All 12 crystals of space group Cm in the table were calculated in VASP with TPSS, and the formation energy and band gap given are the resulting values.

```
crystal	formation energy (eV/atom)	band gap (eV)
ScAl3O6	-3.20	4.272
Sc3InO6	-3.05	3.552
ScGa3O6	-2.33	2.753
ScIn3O6	-2.04	1.703
Y2GaN3	-1.11	1.214
Al2In4As3P3	-0.29	0.687
GaIn5As6	-0.22	0.000
AlGaIn4Sb6	-0.08	0.000
GaIn2N3	-0.06	0.000
SiC	0.26	0.000
GeC7	0.70	1.336
Ge3C5	0.71	0.756
```

A higher formation energy tends to go with a smaller band gap, although not in every case. One exception is GeC7 against GaIn5As6: GeC7 has the higher formation energy (0.70 eV/atom against -0.22 eV/atom), yet its band gap is larger, at 1.336 eV compared with 0.000 eV. Another counter-example: although Ge3C5 has a higher formation energy than AlGaIn4Sb6 (0.71 eV/atom and -0.08 eV/atom respectively), its band gap is larger, at 0.756 eV compared with 0.000 eV.